Shear modulus and maximum zone-centre phonon frequency without LO shift of selected crystals of space group I4mm

The shear modulus and maximum zone-centre phonon frequency without LO shift of 14 crystals of space group I4mm were determined by PET-OMat-S calculations in UPET and are presented below.

```
crystal,shear modulus (GPa),"max. phonon at Γ, no LO shift (cm⁻¹)"
HfTiAg,43.95,235
Fe2Co2Ni,48.70,292
SrNiGe3,35.11,224
TaNbWC3,169.22,642
NbWMoSi6,146.67,416
VSiGe,102.16,310
Ti2V2Si4As3P,96.01,475
CoNiIrSi6,46.06,377
NiCu4Ag2,30.00,244
VAlMo,65.85,350
HfTaWC3,174.48,657
HfTiCu2Ge2,68.94,256
AlNiPt,62.86,322
CeNi2SiGe,50.82,339
```

Crystals with a higher maximum zone-centre phonon frequency without LO shift tend to have a higher shear modulus. This tendency is not without exceptions. Although CoNiIrSi6 has the higher maximum zone-centre phonon frequency without LO shift (377 cm⁻¹ against 256 cm⁻¹ for HfTiCu2Ge2), its shear modulus of 46.06 GPa is lower than that of HfTiCu2Ge2, 68.94 GPa. Likewise, VAlMo does not follow the trend when compared with VSiGe: its maximum zone-centre phonon frequency without LO shift is higher (350 cm⁻¹ against 310 cm⁻¹), whereas its shear modulus, at 65.85 GPa, is lower than the 102.16 GPa of VSiGe. Among the crystals considered, HfTaWC3 has the highest shear modulus (174.48 GPa), while NiCu4Ag2 has the lowest (30.00 GPa).